## Films that contain hafnium: density of states near the Fermi level, work function and mean nearest-neighbour distance

For 12 films that contain hafnium, the density of states near the Fermi level, work function and mean nearest-neighbour distance were calculated with PBE in the unnamed plane-wave code and are given below.

```
crystal           crystal structure                     film  DOS within 0.2 eV of the Fermi level (states/eV per atom)  work function (eV)  mean nearest-neighbour distance (Å)
HfTaC2(11-20)                  R-3m                    8.0 Å                                                        0.3                3.69                                2.176
HfVWC3(11-20)                  P3m1                    7.8 Å                                                        0.4                3.90                                2.050
HfTi5N6(100)                   C2/m                   19.4 Å                                                        0.4                2.90                                2.103
HfNb2VC4(11-20)                 R3m                    6.3 Å                                                        0.5                3.83                                2.070
Hf2InC(10-10)              P6_3/mmc                   14.4 Å                                                        0.5                3.67                                2.461
ZrHfNbN3(11-20)                P3m1                    6.4 Å                                                        0.5                3.14                                2.129
ZrHf3N4(100)                   Imm2                    6.3 Å                                                        0.6                3.87                                2.142
Hf2Fe3Co5(110)                    –  10 Å, Hf at the surface                                                        0.6                3.71                                2.435
ZrHf2TaSi4(010)                   –  11 Å, Ta at the surface                                                        0.7                4.41                                2.558
Hf4MnCuPt2(110)                   –   9 Å, Mn at the surface                                                        0.8                3.94                                2.667
HfCo2Ni2As2(001)                  –   8 Å, Co at the surface                                                        1.0                4.57                                2.407
Hf3NbCdPt(100)                    –  12 Å, Nb at the surface                                                        1.1                4.06                                2.777
```

The largest work function belongs to HfCo2Ni2As2(001) and the smallest work function to HfTi5N6(100). A higher density of states near the Fermi level mostly goes with a larger work function. Hf2Fe3Co5(110) has a higher density of states near the Fermi level than HfVWC3(11-20), 0.6 states/eV per atom against 0.4 states/eV per atom, but a smaller work function, 3.71 eV against 3.90 eV. This runs against the trend. Crystals that contain nitrogen, 3 in total, average 3.30 eV in work function. The remaining crystals average 3.98 eV.